All values in the following table come from SCAN calculations in VASP and give the lattice parameter a and density of 11 crystals with the fluorite structure.

| crystal | a (Å) | density (g/cm³) |
|---|---|---|
| CaF2 | 5.419 | 3.3 |
| MoSi2 | 5.809 | 5.2 |
| BaCl2 | 7.316 | 3.5 |
| PO2 | 4.716 | 4.0 |
| HgF2 | 5.547 | 9.3 |
| HfO2 | 5.016 | 11.1 |
| HfSi2 | 6.205 | 6.5 |
| BaF2 | 6.174 | 4.9 |
| ZrO2 | 5.085 | 6.2 |
| PbH2 | 5.584 | 8.0 |
| SiO2 | 4.521 | 4.3 |

- Of all the crystals in the table, BaCl2 has the largest lattice parameter a at 7.316 Å, while SiO2 has the smallest at 4.521 Å.
- The density does not follow the lattice parameter a in any recognisable pattern across this set.
- HfO2 and ZrO2 match closely in lattice parameter a (5.016 Å versus 5.085 Å) but are well apart in density, where HfO2 has 11.1 g/cm³ and ZrO2 has 6.2 g/cm³.